Computed transverse speed of sound, bulk modulus, minimum optical phonon frequency and elastic constant C11 of crystals with the half-Heusler structure

The table lists the transverse speed of sound, bulk modulus, minimum optical phonon frequency and elastic constant C11 of 9 crystals with the half-Heusler structure, calculated with SevenNet-l3i5 in SevenNet 0.13.0.

| crystal | transverse speed of sound (km/s) | bulk modulus (GPa) | min. optical phonon at Γ (cm⁻¹) | C11 (GPa) |
|---|---|---|---|---|
| MnPtSb | 1.44 | 107.92 | 114.5 | 124.7 |
| VRuSi | 2.65 | 206.15 | 278.2 | 266.2 |
| ThPtSn | 1.47 | 98.99 | 96.1 | 141.3 |
| AlCoCu | 1.73 | 137.07 | 244.9 | 146.4 |
| VNiAs | 1.83 | 116.56 | 140.7 | 161.8 |
| RuMoSi | 1.69 | 205.41 | 207.5 | 218.8 |
| ZrPtGe | 1.88 | 146.85 | 169.6 | 176.3 |
| NaLiS | 2.60 | 32.18 | 219.4 | 62.8 |
| BaHF | 2.25 | 38.24 | 178.6 | 66.6 |

The highest minimum optical phonon frequency belongs to VRuSi, at 278.2 cm⁻¹. The lowest belongs to ThPtSn, at 96.1 cm⁻¹. In most cases, the crystal with the higher transverse speed of sound also has the higher minimum optical phonon frequency.

BaHF and AlCoCu go against this. BaHF has the higher transverse speed of sound (2.25 km/s against 1.73 km/s), yet its minimum optical phonon frequency is lower: 178.6 cm⁻¹ against 244.9 cm⁻¹. VNiAs and RuMoSi also depart from the tendency: the transverse speed of sound of VNiAs, 1.83 km/s, is higher than that of RuMoSi, 1.69 km/s, but the minimum optical phonon frequency of VNiAs, 140.7 cm⁻¹, is lower than that of RuMoSi, 207.5 cm⁻¹. For the 3 crystals that contain platinum, the minimum optical phonon frequency averages 126.7 cm⁻¹. For the remaining crystals it averages 211.6 cm⁻¹.